Using GPAW with PBE, we computed the net spin moments per atom for a set of 16 crystals of space group R-3m, listed in the table that follows. Mean atomic masses are included for reference. They come from the formulas, not from the calculations.

| crystal | mean atomic mass (u) | net moment per atom (μB) |
|---|---|---|
| Co7AgO8 | 40.5 | 0.030 |
| Zn2Co3Ni3C2 | 50.8 | 0.032 |
| Ce2Zn17 | 73.2 | 0.079 |
| TaVGe2 | 94.3 | 0.237 |
| Mn3Co3N8 | 32.4 | 0.322 |
| Al2Co3Cu3 | 52.7 | 0.480 |
| FeNi4Ru3 | 74.2 | 0.549 |
| Mn3Ni3Ge2 | 60.8 | 0.743 |
| NaCrO2 | 26.7 | 0.750 |
| NaCrS2 | 34.8 | 0.750 |
| NaCrSe2 | 58.2 | 0.750 |
| NaCrTe2 | 82.5 | 0.750 |
| LiMnS2 | 31.5 | 0.998 |
| Mn2GaTlCo4 | 77.5 | 1.078 |
| Mn2CdFe4Ge | 64.8 | 1.351 |
| Fe4Ni2Cu | 57.8 | 1.716 |

At the top of the range, the net spin moment per atom of Fe4Ni2Cu is largest, at 1.716 μB. At the bottom sits Co7AgO8, with 0.030 μB. In this table, the mean atomic mass and the net spin moment per atom show no clear relation to each other.